The table lists the net spin moments per atom of 15 crystals that contain iron, calculated with LDA in SIESTA 5.4.2. Structural relaxation was done separately, with PBEsol. Mean atomic mass: taken from the formula, not from the calculations.

\begin{tabular}{lrrr}
\hline
crystal & structure & net moment per atom (μB) & mean atomic mass (u) \\
\hline
TlFeNiTe2 & I-4m2 & 0.493 & 114.82 \\
Fe3Si & Fm-3m & 1.204 & 48.91 \\
TaFePb2O6 & Pmna & 0.373 & 74.72 \\
Cr4FeCuS8 & F-43m & 0.507 & 41.70 \\
MnFe3 & P4/mmm & 1.782 & 55.62 \\
ScNbFeRu & P4mm & 0.000 & 73.69 \\
Fe2PtRu & P4/mmm & 0.000 & 101.96 \\
Fe3CoNi5Pt3 & Pmmm & 1.224 & 92.10 \\
Fe2Si & P6\_3/mmc & 0.900 & 46.59 \\
FePb & P6/mmm & 1.115 & 131.52 \\
MnFe3Ni2Pt2 & Amm2 & 1.658 & 91.25 \\
Fe2Co3Ni3Pd & P31m & 1.353 & 63.44 \\
Mn2Fe3Co3 & Pmma & 1.800 & 56.78 \\
Fe3Ni5Pt3Ir & Pmmm & 1.099 & 103.20 \\
TaFePb2O6 & Pmma & 0.426 & 74.72 \\
\hline
\end{tabular}

No clear link between net spin moment per atom and mean atomic mass is visible here. For the 3 crystals that contain manganese, the net spin moment per atom averages 1.747 μB. For the remaining crystals it averages 0.725 μB.